# Computed change in volume per atom, distance to the site's neighbours and maximum gap near the Fermi level across point defects in crystals that contain selenium

Calculated change in volume per atom, distance to the site's neighbours and maximum gap near the Fermi level for 8 point defects in crystals that contain selenium (HSE06, the unnamed code).

| crystal | crystal structure | defect | change in volume (%) | mean distance to neighbours (Å) | max. gap near the Fermi level (eV) |
|---|---|---|---|---|---|
| InHgPSe | R3m | 25% Ga | -2.9 | 2.4479 | 0.618 |
| Mg3Pb4Se4S3 | R3m | 8.33% Sn | -0.3 | 2.9931 | 0.708 |
| GaCdSbSe | R3m | Te-doped, cell of 52 atoms | 0.7 | 2.7954 | 0.822 |
| GaInCuAgSe4 | I-4 | Cd-doped, cell of 32 atoms | 3.2 | 2.6566 | 0.861 |
| CdSe | zinc blende | Sb-doped, cell of 32 atoms | 2.3 | 2.8044 | 1.249 |
| Cu3PSe4 | Pmn2_1 | S-doped, cell of 32 atoms | -1.0 | 2.2756 | 1.354 |
| Mg6Se5S | C2/m | P-doped, cell of 48 atoms | 0.3 | 2.6363 | 2.372 |
| MgSe | wurtzite | 6.25% S | -0.9 | 2.4750 | 3.651 |

In crystals whose change in volume per atom is larger, the distance to the site's neighbours is mostly larger. Against the trend, Cd-doped GaInCuAgSe4 has a distance to the site's neighbours of 2.6566 Å, smaller than the 2.9931 Å of Mg3Pb4Se4S3 with 8.33% Sn, even though its change in volume per atom of 3.2 % is larger than the -0.3 % of Mg3Pb4Se4S3 with 8.33% Sn. Mg3Pb4Se4S3 with 8.33% Sn has the largest distance to the site's neighbours, at 2.9931 Å. S-doped Cu3PSe4 has the smallest, at 2.2756 Å.